For 15 crystals of space group R-3m, the elastic constant C11, longitudinal speed of sound and density were calculated with PBE, using VASP, and the results are collected in the following table.

| crystal | C11 (GPa) | longitudinal speed of sound (km/s) | density (g/cm³) |
|---|---|---|---|
| Sc3AlN4 | 416 | 9.763 | 4.20 |
| Sc3GaN4 | 393 | 8.465 | 4.88 |
| InAlN2 | 381 | 7.421 | 6.58 |
| LaOF | 176 | 5.378 | 5.96 |
| KYF4 | 97 | 4.966 | 3.42 |
| Sr2NF | 118 | 4.687 | 4.44 |
| KSbS2 | 78 | 4.528 | 3.51 |
| InP | 94 | 4.494 | 4.54 |
| CaPbF4 | 100 | 4.365 | 5.60 |
| SrPbF4 | 100 | 4.155 | 5.90 |
| Cd2SeS | 105 | 4.123 | 6.28 |
| Na2Sn2O3 | 83 | 3.976 | 4.18 |
| BaPbF4 | 89 | 3.866 | 6.04 |
| Hg2SeS | 86 | 3.012 | 9.23 |
| LuTlTe2 | 58 | 2.740 | 7.70 |

Sc3AlN4 shows the highest elastic constant C11 in the table (416 GPa), while the lowest belongs to LuTlTe2 (58 GPa). On the whole, the crystals with the higher elastic constant C11 are also those with the higher longitudinal speed of sound. An exception is Cd2SeS. Its elastic constant C11 of 105 GPa exceeds the 78 GPa of KSbS2, but its longitudinal speed of sound, 4.123 km/s, is lower than that of KSbS2, 4.528 km/s. A further exception is found when SrPbF4 is compared with InP: SrPbF4 has the higher elastic constant C11 (100 GPa against 94 GPa), yet its longitudinal speed of sound is lower than that of InP (4.155 km/s against 4.494 km/s).